**Calculated maximum shift of a host atom, outward shift of the neighbours and density of states near the Fermi level across hafnium vacancies in crystals that contain nitrogen**

Here we compare 10 hafnium vacancies in crystals that contain nitrogen by their maximum shift of a host atom, outward shift of the neighbours and density of states near the Fermi level. Every value comes from a PBE calculation in VASP.

| crystal | crystal structure | defect | max. shift of a host atom (Å) | mean outward shift of neighbours (Å) | DOS within 0.4 eV of the Fermi level (states/eV per atom) |
|---|---|---|---|---|---|
| HfN | NiAs type | Hf vacancy, −3% biaxial strain in the (0001) plane, cell of 35 atoms | 0.076 | 0.07 | 0.3 |
| ZrHf5N6 | P-3m1 | Hf vacancy (site 1 of 3), cell of 35 atoms | 0.089 | 0.08 | 0.3 |
| Zr2HfTiN4 | P4/mmm | Hf vacancy, cell of 31 atoms | 0.101 | 0.06 | 0.4 |
| Hf2TiN3 | C2/m | Hf vacancy (site 1 of 2), cell of 35 atoms | 0.106 | 0.07 | 0.3 |
| HfTiN2 | Cm | Hf vacancy (site 3 of 3), cell of 23 atoms | 0.111 | 0.08 | 0.3 |
| Hf4C3N | Pm-3m | Hf vacancy (next to 4 C and 2 N), cell of 31 atoms | 0.123 | 0.10 | 0.2 |
| Hf2TiCN2 | P-3m1 | Hf vacancy, cell of 23 atoms | 0.125 | 0.09 | 0.3 |
| Hf2PN | R-3m | Hf vacancy, cell of 27 atoms | 0.128 | 0.13 | 0.3 |
| Hf3Ti2NbN6 | Amm2 | Hf vacancy (site 1 of 3), cell of 23 atoms | 0.134 | 0.08 | 0.3 |
| Zr2Hf3C2N3 | Cm | Hf vacancy (site 1 of 3), cell of 29 atoms | 0.137 | 0.12 | 0.2 |

No crystal here has a maximum shift of a host atom above that of the Hf vacancy in Zr2Hf3C2N3, 0.137 Å, and none falls below that of the Hf vacancy in HfN, 0.076 Å. Crystals with a larger maximum shift of a host atom mostly have a larger outward shift of the neighbours as well.

The trend does not hold for the Hf vacancy in Hf3Ti2NbN6 and the Hf vacancy in Hf4C3N. The maximum shift of a host atom of the Hf vacancy in Hf3Ti2NbN6 (0.134 Å) exceeds that of the Hf vacancy in Hf4C3N (0.123 Å), while the outward shift of the neighbours of the Hf vacancy in Hf3Ti2NbN6 (0.08 Å) is smaller than the 0.10 Å of the Hf vacancy in Hf4C3N. On average, the maximum shift of a host atom comes to 0.128 Å for the 3 crystals that contain carbon and to 0.106 Å for the rest.